### Computed maximum zone-centre phonon frequency without LO shift and volume per atom for crystals that contain bismuth

We calculated the maximum zone-centre phonon frequency without LO shift and volume per atom of 13 crystals that contain bismuth with SevenNet-0 in SevenNet. The table collects the results.

```
crystal     structure  max. phonon at Γ, no LO shift (cm⁻¹)  volume per atom (Å³)
LaAl2BiO6         R32                                   713                11.084
TaOsBi2O8         I-4                                   773                13.850
Ca2TiBiO6       Fm-3m                                   764                13.965
MgSnBi2O6          Cm                                   627                14.270
NbBiO4           Cmmm                                   702                14.703
La2TiBiO6      P4/mmm                                   700                15.082
TaSn2BiO6         R-3                                   654                15.304
Ni3Si5Bi         P3m1                                   352                15.460
SnPbBi2O6      P4/mmm                                   505                16.551
Zr3Mn3Bi2         R32                                   191                19.682
Ag3Bi2SbS6      P-3m1                                   251                22.307
MgHgBi         P4/nmm                                   190                26.578
Pb2Bi          P6/mmm                                    56                32.001
```

Among these crystals, Pb2Bi has the largest volume per atom, at 32.001 Å³, and LaAl2BiO6 the smallest volume per atom, at 11.084 Å³. Where the maximum zone-centre phonon frequency without LO shift is higher, the volume per atom is mostly smaller. Compared with MgSnBi2O6, La2TiBiO6 has the higher maximum zone-centre phonon frequency without LO shift (700 cm⁻¹ against 627 cm⁻¹), yet its volume per atom is larger, at 15.082 Å³ against 14.270 Å³.